# Listing of gap between filled and empty levels, defect formation energy and maximum shift of a host atom for point defects in crystals that contain indium

All values below come from PBEsol calculations in Quantum ESPRESSO and give the gap between filled and empty levels, defect formation energy and maximum shift of a host atom of 6 point defects in crystals that contain indium.

```
crystal    crystal structure                                             defect  gap between filled and empty levels (eV)  defect formation energy (eV)  max. shift of a host atom (Å)
Y2Sc2InN5                 Cm  In-on-Sc antisite (site 2 of 2), cell of 30 atoms                                       1.2                           4.4                            0.1
In4As3P                  R3m         In vacancy (site 3 of 4), cell of 31 atoms                                       0.0                           3.7                            0.5
AlGaIn6N8               P3m1          N vacancy (site 3 of 4), cell of 31 atoms                                       0.0                           1.8                            0.1
InTlSe2               I4/mcm                Tl-on-In antisite, cell of 32 atoms                                       0.3                           1.0                            0.1
InCuO2              P6_3/mmc                  Li interstitial, cell of 33 atoms                                       0.0                          -0.5                            0.3
Y2InN3                I4/mmm                 Y-on-In antisite, cell of 30 atoms                                       0.6                          -4.1                            0.0
```

- Crystals with a larger gap between filled and empty levels tend to have a smaller maximum shift of a host atom.
- Exceptions exist, among them the In-on-Sc antisite in Y2Sc2InN5 and the Y-on-In antisite in Y2InN3. The gap between filled and empty levels of the In-on-Sc antisite in Y2Sc2InN5 is larger (1.2 eV versus 0.6 eV), while its maximum shift of a host atom is larger (0.1 Å versus 0.0 Å).
- Of the crystals listed, 3 contain nitrogen. Their mean gap between filled and empty levels is 0.6 eV, that of the others 0.1 eV.

These are neutral defects. Their energies count atoms as exchanged with the pure elements.